We begin with a table of 16 films with (11-20) faces that contain nitrogen and their mean nearest-neighbour distance and surface energy. The values come from calculations with PBEsol, carried out in the unnamed code.

<table>
<tr><th>crystal</th><th>crystal structure</th><th>film</th><th>mean nearest-neighbour distance (Å)</th><th>surface energy (J/m²)</th></tr>
<tr><td>B2PN(11-20)</td><td>P3m1</td><td>7.2 Å</td><td>1.622</td><td>0.176</td></tr>
<tr><td>GaInSbN(11-20)</td><td>R3m</td><td>7.7 Å</td><td>2.138</td><td>0.345</td></tr>
<tr><td>Sr2N(11-20)</td><td>R-3m</td><td>7.6 Å</td><td>2.357</td><td>0.580</td></tr>
<tr><td>Mg3N2(11-20)</td><td>R-3c</td><td>10.8 Å</td><td>2.054</td><td>1.633</td></tr>
<tr><td>HfVN2(11-20)</td><td>P-6m2</td><td>8.9 Å</td><td>2.002</td><td>1.661</td></tr>
<tr><td>Ti3AlN4(11-20)</td><td>P3m1</td><td>4.8 Å</td><td>1.881</td><td>1.702</td></tr>
<tr><td>InAlN2(11-20)</td><td>R-3m</td><td>6.2 Å</td><td>1.971</td><td>1.852</td></tr>
<tr><td>GaN(11-20)</td><td>wurtzite</td><td>14.3 Å</td><td>1.913</td><td>1.871</td></tr>
<tr><td>ZrMoN2(11-20)</td><td>P-6m2</td><td>4.5 Å</td><td>2.039</td><td>1.895</td></tr>
<tr><td>Y2GaInN4(11-20)</td><td>R-3m</td><td>5.0 Å</td><td>2.120</td><td>1.998</td></tr>
<tr><td>MoN(11-20)</td><td>WC type</td><td>7.1 Å</td><td>2.102</td><td>2.304</td></tr>
<tr><td>ZnMoN2(11-20)</td><td>P6_3/mmc</td><td>7.2 Å</td><td>1.921</td><td>2.725</td></tr>
<tr><td>ZrHfNbN3(11-20)</td><td>P3m1</td><td>4.8 Å</td><td>2.150</td><td>2.821</td></tr>
<tr><td>Sc3AlN4(11-20)</td><td>R-3m</td><td>7.7 Å</td><td>2.067</td><td>2.911</td></tr>
<tr><td>NbWCN(11-20)</td><td>P3m1</td><td>4.4 Å</td><td>2.069</td><td>3.570</td></tr>
<tr><td>TiW2CN2(11-20)</td><td>P-6m2</td><td>5.7 Å</td><td>2.049</td><td>3.586</td></tr>
</table>

The mean nearest-neighbour distance and the surface energy seem to vary independently of each other in this table. Although Mg3N2(11-20) and NbWCN(11-20) differ little in mean nearest-neighbour distance (2.054 Å against 2.069 Å), their surface energies are clearly apart: 1.633 J/m² against 3.570 J/m².